The following table reports the surface energy and mean nearest-neighbour distance of 11 films with (110) faces that contain nitrogen. All values were computed at the PET-OMat-S level with UPET.

```
crystal       crystal structure    film  surface energy (J/m²)  mean nearest-neighbour distance (Å)
LuYN2(110)               P4/mmm   7.1 Å                   1.09                               2.3325
Hf3C2N(110)              I4/mmm   9.1 Å                   1.50                               2.2468
ZrNbCN(110)              P4/mmm   6.9 Å                   1.07                               2.2187
Y2Sc3N5(110)             I4/mmm   4.7 Å                   0.94                               2.1776
YSc2N3(110)              I4/mmm   4.6 Å                   0.94                               2.1672
WMoN2(110)                 I4mm   4.0 Å                   1.66                               1.9790
NaGe2N3(110)             Cmc2_1  15.1 Å                   1.06                               1.9180
GaN(110)            zinc blende   4.8 Å                   1.80                               1.8947
Ge2N2O(110)              Cmc2_1   9.8 Å                   1.31                               1.7908
Mg3BN3(110)              P4/mmm  10.9 Å                   0.67                               1.7585
BN(110)             zinc blende   7.7 Å                   2.80                               1.5138
```

The mean nearest-neighbour distance is largest for LuYN2(110) (2.3325 Å) and smallest for BN(110) (1.5138 Å). No clear relation between the mean nearest-neighbour distance and the surface energy is apparent in these data.